Computed lattice parameter a, degree of spin polarisation near the Fermi level and density of crystals of space group P3m1

For 7 crystals of space group P3m1, the lattice parameter a, degree of spin polarisation near the Fermi level and density given here were computed at the PBE+D3(BJ) level using GPAW 26.7.0. Unlike the other columns, the mean atomic mass is obtained from the formula rather than from the calculations.

\begin{tabular}{lrrrr}
\hline
crystal & a (Å) & degree of spin polarisation (\%) & mean atomic mass (u) & density (g/cm³) \\
\hline
V2TeSe3 & 3.37 & 1 & 77.7 & 6.45 \\
NbVTeS3 & 3.32 & 5 & 61.3 & 5.28 \\
ReMoSe3S & 3.24 & 5 & 91.9 & 8.09 \\
NbReSe3S & 3.34 & 7 & 91.3 & 7.77 \\
VSnTe4 & 3.94 & 52 & 113.3 & 6.85 \\
Zr2VSe3S3 & 3.57 & 59 & 62.9 & 4.92 \\
VSnSe4 & 3.64 & 70 & 80.9 & 5.95 \\
\hline
\end{tabular}

Among the crystals listed, VSnSe4 has the highest degree of spin polarisation near the Fermi level, at 70 %, while V2TeSe3 has the lowest, at 1 %. A larger lattice parameter a usually goes with a higher degree of spin polarisation near the Fermi level in this table. A case that does not fit is the comparison of V2TeSe3 (lattice parameter a 3.37 Å, degree of spin polarisation near the Fermi level 1 %) with NbVTeS3 (lattice parameter a 3.32 Å, degree of spin polarisation near the Fermi level 5 %), where the larger lattice parameter a is accompanied by a lower degree of spin polarisation near the Fermi level.